# Calculated values of distance to the site's neighbours, substitution energy and maximum atomic spin moment for point defects in crystals that contain sulfur

Calculations with r2SCAN+D3(BJ) in the unnamed plane-wave code gave the distance to the site's neighbours, substitution energy and maximum atomic spin moment of 8 point defects in crystals that contain sulfur, which are listed in the table.

```
crystal    crystal structure                      defect  mean distance to neighbours (Å)  substitution energy (eV)  max. spin moment of an atom (μB)
In2S3                   R-3c  Ag-doped, cell of 40 atoms                           2.5939                       3.2                              0.38
ZnAg2SiS4                 Pc  As-doped, cell of 32 atoms                           2.4561                       2.2                              0.27
WS2                 P6_3/mmc  Mn-doped, cell of 24 atoms                           2.3211                       2.0                              1.84
ZnCu2SiS4             Pmn2_1  In-doped, cell of 32 atoms                           2.6242                       1.7                              0.25
SiS2               CdI2 type  Fe-doped, cell of 27 atoms                           2.2932                       0.9                              2.00
SnS2                   Fd-3m  Re-doped, cell of 24 atoms                           2.4254                       0.7                              1.83
As2S3                 P2_1/c  Cd-doped, cell of 40 atoms                           2.5534                       0.6                              0.27
GeS2                P4_2/nmc  Cr-doped, cell of 24 atoms                           2.1816                      -0.1                              1.93
```

The largest distance to the site's neighbours in the table belonged to In-doped ZnCu2SiS4 (2.6242 Å), the smallest to Cr-doped GeS2 (2.1816 Å). Where the distance to the site's neighbours was larger, the maximum atomic spin moment was usually smaller. Against this, Ag-doped In2S3 had a larger distance to the site's neighbours than As-doped ZnAg2SiS4 (2.5939 Å and 2.4561 Å), while its maximum atomic spin moment was larger (0.38 μB and 0.27 μB).